Calculated shear modulus and bulk modulus of crystals of space group Pmma

The table below lists the shear modulus and bulk modulus of 18 crystals of space group Pmma, as calculated with PET-OMAD-S in UPET. No calculation is needed for the mean atomic mass, since it follows from the formula alone.

| crystal | shear modulus (GPa) | mean atomic mass (u) | bulk modulus (GPa) |
|---|---|---|---|
| Nb3W | 41 | 116 | 176 |
| PtW | 147 | 189 | 307 |
| IrMo | 160 | 144 | 306 |
| HfTiGe2 | 47 | 93 | 122 |
| CdAu | 24 | 155 | 109 |
| ScTi | 26 | 46 | 67 |
| ZrHfV2Re2 | 45 | 124 | 181 |
| AgHgTeI | 6 | 141 | 19 |
| Ti6AlInC2 | 86 | 45 | 147 |
| SiSn | 25 | 73 | 58 |
| ZrHfNb2W2 | 45 | 137 | 171 |
| Pt2SiGe | 57 | 123 | 178 |
| IrW | 165 | 188 | 333 |
| Se | 13 | 79 | 56 |
| ZrHfV2W2 | 44 | 123 | 176 |
| SiGe | 45 | 50 | 76 |
| PtMo | 142 | 146 | 288 |
| TaMoN2 | 167 | 76 | 327 |

In general, a higher bulk modulus goes along with a higher shear modulus in these crystals, with some exceptions. A counterexample appears with ZrHfV2Re2 and Ti6AlInC2: with 181 GPa against 147 GPa, ZrHfV2Re2 has the higher bulk modulus, and still its shear modulus is lower, at 45 GPa compared with 86 GPa. Of the crystals in the table, TaMoN2 has the highest shear modulus, at 167 GPa, and AgHgTeI the lowest shear modulus, at 6 GPa. The 3 crystals that contain molybdenum have a mean shear modulus of 156 GPa, while the remaining crystals average 54 GPa.